**Results for crystals that contain indium: volume per atom and density**

For 14 crystals that contain indium, the volume per atom and density were calculated with SevenNet-0 in SevenNet. The results are given below.

```
crystal              volume per atom (Å³)  density (g/cm³)
AlInB4As2P4 (P-4m2)                 15.62            4.064
Ga3InGe2S8 (C222)                   20.88            4.123
AlGaIn2As4 (Pmm2)                   26.56            4.893
Sc4In2O9 (Cm)                       11.90            5.151
Sc2GaInO6 (R32)                     11.84            5.195
GaIn4Sb4As (Imm2)                   33.74            5.370
BaSrIn2O5 (Cm)                      16.99            5.806
AlIn2N3 (P6_3mc)                    14.19            5.825
YInO3 (R32)                         14.18            5.894
InCu2BO4 (I-4)                      11.13            5.905
In4SeSO4 (P-6m2)                    15.82            6.656
In7Ag4Sb (R3m)                      25.73            7.299
InBiTeO2 (I4mm)                     19.58            8.200
In8Cu5Au3 (P-3m1)                   20.63            9.192
```

The density and the volume per atom show no clear relation in this table. Dividing the mean atomic mass (in u) by the volume per atom (in Å³) gives the density, and a factor of 1.6605 converts it to g/cm³.

The 3 crystals that contain arsenic have a mean density of 4.776 g/cm³, against 6.295 g/cm³ for the others. The density ranges from 4.064 g/cm³ for AlInB4As2P4 to 9.192 g/cm³ for In8Cu5Au3. Calculations of this kind do not show whether all of these crystals can be made. Some of them exist only on paper.